Crystals that contain antimony compared by bulk modulus and Young's modulus

The rows hold 7 crystals that contain antimony. Their bulk modulus and Young's modulus are calculated values, obtained with PET-OMAD-S+D3(BJ) in UPET. The mean atomic mass was not computed. It is read off the chemical formula.

| crystal | bulk modulus (GPa) | Young's modulus (GPa) | mean atomic mass (u) |
|---|---|---|---|
| AlB3SbAs3 (R3m) | 103.69 | 162 | 51 |
| Al2SbAs (Ima2) | 61.59 | 81 | 63 |
| Al2BSb2As (I-4m2) | 71.90 | 92 | 64 |
| ScSbSe3 (R3m) | 42.93 | 65 | 81 |
| In6SbAs2P3 (P31m) | 60.94 | 65 | 88 |
| GaInSb2 (F-43m) | 49.50 | 60 | 107 |
| Bi2Sb2Te2Se3S (R3m) | 46.17 | 64 | 119 |

The bulk modulus ranges from 42.93 GPa for ScSbSe3 to 103.69 GPa for AlB3SbAs3. Crystals with a higher bulk modulus tend to have a higher Young's modulus.

GaInSb2 breaks the tendency. With 49.50 GPa, its bulk modulus is higher than the 42.93 GPa of ScSbSe3. Its Young's modulus of 60 GPa is lower than the 65 GPa of ScSbSe3. Of the crystals, 3 contain aluminium. Their mean bulk modulus is 79.06 GPa, against 49.88 GPa for the others.